## Table of band gap and density for crystals that contain aluminium

Here are calculated band gap and density for 12 crystals that contain aluminium. The calculations were done with revPBE+D3(BJ) in CP2K. The mean atomic mass needs no calculation and follows directly from each formula. Band gaps from revPBE+D3(BJ) usually fall below the measured ones.

```
crystal        structure  band gap (eV)  density (g/cm³)  mean atomic mass (u)
Al2SbP               R3m          0.522             3.60                  51.7
AlN          zinc blende          3.382             3.35                  20.5
AlIn2N3            P-3m1          1.127             7.40                  49.8
AlGa6P7              R3m          1.642             3.95                  47.3
GaAlN2             P-4m2          2.935             4.79                  31.2
GaAlN2            P4/mmm          1.215             5.90                  31.2
GaAlP2                Cm          1.695             3.32                  39.7
Al6GaSb2As5          R3m          0.453             4.20                  60.7
Al2BiP              R-3m          0.000             6.21                  73.5
RbAlGeO4            P6_3          3.926             3.64                  35.6
Al2AsN             P-4m2          0.000             3.91                  35.7
AlGa2As3            Imm2          1.088             4.82                  65.2
```

- As a rule, the larger the band gap, the lower the mean atomic mass, although the trend is not strict.
- One case against the trend: for AlGa2As3 the band gap is 1.088 eV and the mean atomic mass is 65.2 u, for Al2AsN the band gap is 0.000 eV and the mean atomic mass is 35.7 u. The larger band gap here comes with the higher mean atomic mass.
- Mean band gap: 0.514 eV for the 3 crystals that contain arsenic, 1.827 eV for all others.